## Table of formation energy, band gap, volume per atom and density for crystals of space group Cmm2 that contain arsenic

Listed below are the formation energy, band gap, volume per atom and density of 14 crystals of space group Cmm2 that contain arsenic. All values were calculated with PBEsol using VASP.

```json
[
  {"crystal": "Sc3Al3Ga2As8", "formation energy (eV/atom)": -0.4942, "band gap (eV)": 0.583, "volume per atom (Å³)": 24.7, "density (g/cm³)": 4.0},
  {"crystal": "Sr2Ca2As2O", "formation energy (eV/atom)": -1.6863, "band gap (eV)": 1.114, "volume per atom (Å³)": 24.6, "density (g/cm³)": 4.1},
  {"crystal": "Al3GaSb2As2", "formation energy (eV/atom)": -0.2226, "band gap (eV)": 0.387, "volume per atom (Å³)": 25.9, "density (g/cm³)": 4.4},
  {"crystal": "Y3ZnTlAs2P2", "formation energy (eV/atom)": -0.7260, "band gap (eV)": 0.816, "volume per atom (Å³)": 30.1, "density (g/cm³)": 4.6},
  {"crystal": "Al2Ga2SbAs3", "formation energy (eV/atom)": -0.2786, "band gap (eV)": 0.382, "volume per atom (Å³)": 24.3, "density (g/cm³)": 4.6},
  {"crystal": "AlGaIn2As2P2", "formation energy (eV/atom)": -0.2908, "band gap (eV)": 0.645, "volume per atom (Å³)": 24.0, "density (g/cm³)": 4.7},
  {"crystal": "AlIn3As2P2", "formation energy (eV/atom)": -0.2612, "band gap (eV)": 0.623, "volume per atom (Å³)": 25.3, "density (g/cm³)": 4.8},
  {"crystal": "Al2In2Sb3As", "formation energy (eV/atom)": -0.1208, "band gap (eV)": 0.215, "volume per atom (Å³)": 30.1, "density (g/cm³)": 5.0},
  {"crystal": "AlB3Sb2As2", "formation energy (eV/atom)": 0.3009, "band gap (eV)": 0.000, "volume per atom (Å³)": 18.2, "density (g/cm³)": 5.2},
  {"crystal": "AlGa3As2N2", "formation energy (eV/atom)": -0.2647, "band gap (eV)": 0.000, "volume per atom (Å³)": 16.2, "density (g/cm³)": 5.3},
  {"crystal": "KNaMn2Fe2As4", "formation energy (eV/atom)": -0.2674, "band gap (eV)": 0.000, "volume per atom (Å³)": 18.3, "density (g/cm³)": 5.3},
  {"crystal": "AlIn3Sb2As2", "formation energy (eV/atom)": -0.1382, "band gap (eV)": 0.000, "volume per atom (Å³)": 29.9, "density (g/cm³)": 5.3},
  {"crystal": "AlGa3Bi2As2", "formation energy (eV/atom)": -0.0788, "band gap (eV)": 0.000, "volume per atom (Å³)": 27.0, "density (g/cm³)": 6.2},
  {"crystal": "TaCu3As2I2", "formation energy (eV/atom)": -0.0853, "band gap (eV)": 0.419, "volume per atom (Å³)": 23.9, "density (g/cm³)": 6.7}
]
```

Despite almost equal values of formation energy, -0.2612 eV/atom for AlIn3As2P2 and -0.2647 eV/atom for AlGa3As2N2, the band gap is 0.623 eV for the one and 0.000 eV for the other. Where the formation energy is higher, the band gap is usually smaller. This does not hold for TaCu3As2I2 and KNaMn2Fe2As4. The formation energy of TaCu3As2I2 is higher, -0.0853 eV/atom against -0.2674 eV/atom, while its band gap is larger, 0.419 eV against 0.000 eV. Crystals that contain phosphorus, 3 in number, have a mean band gap of 0.695 eV. For the others the mean is 0.282 eV.